The following entries cover 11 crystals of three elements. Their formation energy and longitudinal speed of sound are calculated values, obtained with PET-OMAD-S in UPET.

| crystal | formation energy (eV/atom) | longitudinal speed of sound (km/s) |
|---|---|---|
| CuAg3Br4 (Pm-3m) | -0.2858 | 3.2 |
| Ta5NbN3 (Cm) | -1.0834 | 5.4 |
| Sc2GaN3 (I4/mmm) | -1.4085 | 8.8 |
| SrZn3Cu2 (P6/mmm) | -0.1742 | 4.2 |
| Cd6Se5S (P31m) | -0.5752 | 3.6 |
| Ti4NbN5 (R-3m) | -1.8102 | 8.9 |
| Zr4P3N (Pm-3m) | -1.3447 | 6.4 |
| TiNbC2 (I4_1/amd) | -0.8228 | 8.4 |
| Cu2TeS (P3m1) | -0.0762 | 3.9 |
| Ta2SiGe (Immm) | -0.2042 | 4.7 |
| Sc2TiB6 (R-3m) | -0.9707 | 10.8 |

The formation energy ranges from -1.8102 eV/atom for Ti4NbN5 to -0.0762 eV/atom for Cu2TeS. There is a general tendency for the longitudinal speed of sound to be lower in crystals with a higher formation energy. Compared with CuAg3Br4, SrZn3Cu2 has the higher formation energy (-0.1742 eV/atom against -0.2858 eV/atom) and yet the higher longitudinal speed of sound (4.2 km/s against 3.2 km/s). Averaged over the 4 crystals that contain nitrogen, the formation energy is -1.4117 eV/atom. The remaining crystals average -0.4442 eV/atom.